## Calculated work function and density of states near the Fermi level of films that contain aluminium

This table collects work function and density of states near the Fermi level for 7 films that contain aluminium, all obtained from BEEF-vdW calculations in VASP. Before these calculations, all structures had been relaxed with r2SCAN.

```
crystal           crystal structure    film  work function (eV)  DOS within 0.2 eV of the Fermi level (states/eV per atom)
Ti5AlSb2(101)                I4/mcm   4.6 Å                4.15                                                      1.502
LaAlSi2(11-20)                P-3m1  10.4 Å                3.80                                                      0.371
AlWO4(010)                   P2_1/c   9.0 Å                4.99                                                      0.426
Al2Pt(311)             antifluorite   3.6 Å                4.42                                                      0.713
Al5Co2NiIr2(110)               P2/m  10.6 Å                4.62                                                      0.545
Ta2AlC(10-10)              P6_3/mmc  13.3 Å                4.41                                                      0.474
Zr3AlIn2(110)                P4/mmm   8.7 Å                4.01                                                      1.038
```

Of all entries, Ti5AlSb2(101) has the highest density of states near the Fermi level (1.502 states/eV per atom). The lowest belongs to LaAlSi2(11-20) (0.371 states/eV per atom). In this table, the work function and the density of states near the Fermi level show no clear relation.